For 13 point defects in crystals that contain silicon, the change in volume per atom, distance to the site's neighbours, maximum gap near the Fermi level and substitution energy listed here were obtained from calculations with PBEsol, carried out in VASP 6.6.1.

| crystal | crystal structure | defect | change in volume (%) | mean distance to neighbours (Å) | max. gap near the Fermi level (eV) | substitution energy (eV) |
|---|---|---|---|---|---|---|
| BaSi2 | Pnma | Pd-doped, cell of 24 atoms | -2.357 | 2.53 | 0.342 | 0.56 |
| Si3Ge2 | Cm | P-doped, cell of 30 atoms | -0.719 | 2.36 | 0.490 | 0.30 |
| Si5GeC6 | P3m1 | N-doped, cell of 48 atoms | -0.404 | 1.92 | 0.951 | -0.43 |
| Si5Sn | I-4m2 | Sb-doped, cell of 30 atoms | -0.304 | 2.58 | 0.266 | 0.45 |
| RuSi | P2_13 | Al-doped, cell of 32 atoms | 0.280 | 2.71 | 0.208 | 0.24 |
| Hf2Si3C5 | P3m1 | B-doped, cell of 30 atoms | 1.412 | 2.04 | 0.827 | 1.48 |
| SrSiO3 | P-1 | H-doped, cell of 30 atoms | 1.806 | 1.52 | 4.527 | 6.72 |
| Hf3Si3N8 | C2 | Ga-doped, cell of 28 atoms | 2.179 | 2.03 | 1.826 | 2.08 |
| Si2N2O | Cmc2_1 | As-doped, cell of 30 atoms | 2.455 | 2.29 | 2.915 | 6.86 |
| SnSiO4 | C222_1 | Bi-doped, cell of 24 atoms | 2.508 | 2.12 | 1.786 | 2.31 |
| Si2GeSnO8 | Cmmm | In-doped, cell of 48 atoms | 2.603 | 2.08 | 2.372 | 2.69 |
| TiSiC2 | P3m1 | As-doped, cell of 48 atoms | 2.892 | 2.34 | 0.963 | 1.95 |
| TiSiO4 | F-43m | V-doped, cell of 24 atoms | 3.228 | 1.75 | 2.893 | 1.94 |

As a rule, the change in volume per atom and the maximum gap near the Fermi level rise together in this table, although individual crystals may depart from this. An exception is found in As-doped TiSiC2 and H-doped SrSiO3. The change in volume per atom of As-doped TiSiC2 is larger (2.892 % against 1.806 %), but its maximum gap near the Fermi level, at 0.963 eV, is smaller than that of H-doped SrSiO3, at 4.527 eV. Another departure concerns Al-doped RuSi and P-doped Si3Ge2. Although Al-doped RuSi possesses the larger change in volume per atom of the two, 0.280 % as opposed to -0.719 %, its maximum gap near the Fermi level of 0.208 eV is smaller than that of P-doped Si3Ge2, which is 0.490 eV. The values of change in volume per atom lie between -2.357 %, found for Pd-doped BaSi2, and 3.228 %, found for V-doped TiSiO4. The energies given here are for neutral defects and assume exchange of atoms with the pure elements.